# Calculated density, formation energy and lattice parameter a for crystals of space group I4/m that contain sulfur

We used UPET with PET-OMat-S to calculate the density, formation energy and lattice parameter a of 12 crystals of space group I4/m that contain sulfur. The table shows what came out. The mean atomic mass column is simply worked out from each formula. These results do not tell us if all the crystals can be made in practice. Some of them have only been described on paper.

```
crystal	density (g/cm³)	formation energy (eV/atom)	a (Å)	mean atomic mass (u)
Sr2CdTeS6	3.9	-0.77	6.760	60.76
In6TeSe2S12	4.0	-0.34	7.413	64.72
In6Te2SeS12	4.0	-0.36	7.528	67.04
Sr2CaReS6	4.1	-1.17	6.767	59.39
Sr2CdMoS6	4.2	-0.97	6.454	57.60
Ba2CaReS6	4.6	-1.24	7.012	69.33
Sr2CdWS6	4.7	-0.99	6.665	66.39
V5S4	5.0	-0.91	8.944	42.55
Ag4TeS5	6.1	0.03	8.590	71.94
Nb5S4	6.2	-0.88	9.674	65.86
Pb5TeS4	7.4	-0.49	9.674	129.18
Hf5S4	9.7	-1.11	10.067	113.41
```

Looking at the lattice parameter a, the two ends are Hf5S4 (10.067 Å) and Sr2CdMoS6 (6.454 Å). Most of the time, the crystals whose lattice parameter a is larger are also the ones whose density is higher. One case that goes against this is In6Te2SeS12 compared with Sr2CdWS6. With a lattice parameter a of 7.528 Å against 6.665 Å, In6Te2SeS12 has the larger lattice parameter a, but its density of 4.0 g/cm³ is lower than the 4.7 g/cm³ of Sr2CdWS6. We split the table into the 4 crystals that contain strontium and the others. The mean lattice parameter a is 6.662 Å for the first group and 8.613 Å for the second.